The table gives the maximum gap near the Fermi level, distance to the site's neighbours and change in volume per atom of 11 point defects in crystals that contain aluminium, all of which I computed at the PBEsol level using the unnamed code.

```
crystal        crystal structure                                                              defect  max. gap near the Fermi level (eV)  mean distance to neighbours (Å)  change in volume (%)
AlGa2In3P6                  P31m                                          Hg-doped, cell of 36 atoms                                 0.9                            2.496                  -0.4
AlGaInP3                  C222_1                                          Zn-doped, cell of 24 atoms                                 1.4                            2.354                  -0.3
Ga3AlN4                     P3m1  Zn-doped, +3% biaxial strain in the (0001) plane, cell of 32 atoms                                 1.8                            2.039                   0.4
Y3ScAl4In4N12               P3m1                                           S-doped, cell of 24 atoms                                 1.3                            2.486                   4.6
Al2AsP                        Pm                                          Bi-doped, cell of 48 atoms                                 1.0                            2.633                   1.4
Al4Bi2O9                    Pbam                                          Sb-doped, cell of 30 atoms                                 2.6                            2.116                  -0.5
Sc2AlInO6                     R3                                          Er-doped, cell of 40 atoms                                 1.8                            2.237                   1.1
AlGaIn2P4                     Cm                     12.5% Si, −2% biaxial strain in the (001) plane                                 1.2                            2.289                  -0.7
AlGaCu2S4                  I-42m                                                              25% Zn                                 0.6                            2.326                   4.0
AlGa3O6                       Cm                                          Sn-doped, cell of 30 atoms                                 1.9                            2.019                   3.5
LiAlO2                  P4_12_12                                                              25% Mg                                 3.8                            2.038                   6.0
```

I observe a tendency for the distance to the site's neighbours to decrease as the maximum gap near the Fermi level increases, with some exceptions. An exception: Zn-doped AlGaInP3 has a larger maximum gap near the Fermi level than AlGaIn2P4 with 12.5% Si (1.4 eV against 1.2 eV), yet its distance to the site's neighbours of 2.354 Å is larger than the 2.289 Å of AlGaIn2P4 with 12.5% Si. The 4 crystals that contain oxygen have a mean distance to the site's neighbours of 2.103 Å, against 2.375 Å for the rest.